**Band gap, volume per atom and density across crystals that contain oxygen**

For 6 crystals that contain oxygen, I ran PBE+D3(BJ) calculations in ABINIT 10.8.3 and collected the band gap, volume per atom and density in the table below.

| crystal | band gap (eV) | volume per atom (Å³) | density (g/cm³) |
|---|---|---|---|
| RbClO3 (R3m) | 5.17 | 17.9 | 3.1 |
| CaSO4 (F-43m) | 5.03 | 25.5 | 1.5 |
| LuAlO3 (R3c) | 5.02 | 10.2 | 8.2 |
| LuAlO3 (R-3c) | 5.00 | 10.1 | 8.2 |
| MgAl2SiO6 (P-3m1) | 1.46 | 10.2 | 3.3 |
| ZnO (zinc blende) | 0.66 | 12.0 | 5.6 |

- A close match in volume per atom does not mean a close density. LuAlO3 (R-3c) and MgAl2SiO6 have 10.1 Å³ and 10.2 Å³, but 8.2 g/cm³ and 3.3 g/cm³.
- The volume per atom and the density tend to move in opposite directions in this table.
- The trend breaks for ZnO and MgAl2SiO6. Although ZnO has the larger volume per atom of the two (12.0 Å³ and 10.2 Å³), its density is higher, at 5.6 g/cm³ against 3.3 g/cm³.
- The larger volume per atom of ZnO would lower its density, but its mean atomic mass is 40.69 u against 20.23 u for MgAl2SiO6. Density is the ratio of the two quantities, and the mass difference outweighs the volume difference.
- Averaged over the 3 entries that contain aluminium, the density is 6.6 g/cm³. The remaining crystals average 3.4 g/cm³.